# Values of effective hole mass and minimum direct gap for crystals of space group P3m1

The following 8 crystals of space group P3m1 are shown with effective hole mass and minimum direct gap. The calculations used PBEsol and were run in CP2K. The mean atomic mass is fixed by the formula. It is not an output of the calculations.

| crystal | hole mass (mₑ) | mean atomic mass (u) | minimum direct gap (eV) |
|---|---|---|---|
| ZrSi5C6 | 0.5 | 25.31 | 0.88 |
| HfSi7C8 | 0.8 | 29.45 | 1.23 |
| MgZn2S3 | 0.4 | 41.87 | 2.17 |
| SrAlGeH | 0.5 | 47.06 | 1.32 |
| SrZrCO | 1.5 | 51.71 | 1.56 |
| HfSiC2 | 1.1 | 57.65 | 1.40 |
| LuYO3 | 0.9 | 62.37 | 4.16 |
| SrHfCO | 1.4 | 73.53 | 1.60 |

- A higher mean atomic mass goes with a larger minimum direct gap in most cases here.
- One exception is HfSiC2 against MgZn2S3. HfSiC2 has the higher mean atomic mass (57.65 u against 41.87 u), but its minimum direct gap is smaller: 1.40 eV against 2.17 eV.
- The minimum direct gap ranges from 0.88 eV for ZrSi5C6 to 4.16 eV for LuYO3.
- The 5 crystals that contain carbon have a mean minimum direct gap of 1.33 eV. The rest average 2.55 eV.